Listed below are the degree of spin polarisation near the Fermi level, net spin moment per atom and density of states near the Fermi level of 12 crystals that contain nickel. All values were calculated with PBE+D3(BJ) using VASP 6.6.1.

```
crystal       structure  degree of spin polarisation (%)  net moment per atom (μB)  DOS within 0.2 eV of the Fermi level (states/eV per atom)
CoNiO4             P2/m                             74.6                     0.164                                                      0.478
NiIrCl6              C2                             82.3                     0.125                                                      0.639
VNiS4             P-6m2                             35.0                     0.066                                                      0.596
FeNiO4             R-3m                            100.0                     0.333                                                      0.475
NiPSeS2              C2                              0.2                     0.351                                                      0.459
Co3Ni2Si3Ge2       Cmmm                             16.4                     0.166                                                      0.564
Ni2PBr2Cl          Pmm2                              0.5                     0.207                                                      0.366
CdNiO4             Amm2                             16.5                     0.047                                                      0.511
CrNiO4             C2/m                             95.2                     0.333                                                      0.435
ZnNiBrN             R3m                             17.1                     0.460                                                      0.298
NiRhCl6              C2                             93.8                     0.125                                                      0.615
CoNiO4             R-3m                             70.4                     0.163                                                      0.402
```

Where the density of states near the Fermi level is higher, the net spin moment per atom is usually smaller. An exception is FeNiO4: its density of states near the Fermi level is higher than that of CoNiO4 (R-3m) (0.475 states/eV per atom against 0.402 states/eV per atom), yet its net spin moment per atom is larger (0.333 μB against 0.163 μB). The largest net spin moment per atom in the table is found for ZnNiBrN (0.460 μB), the smallest for CdNiO4 (0.047 μB).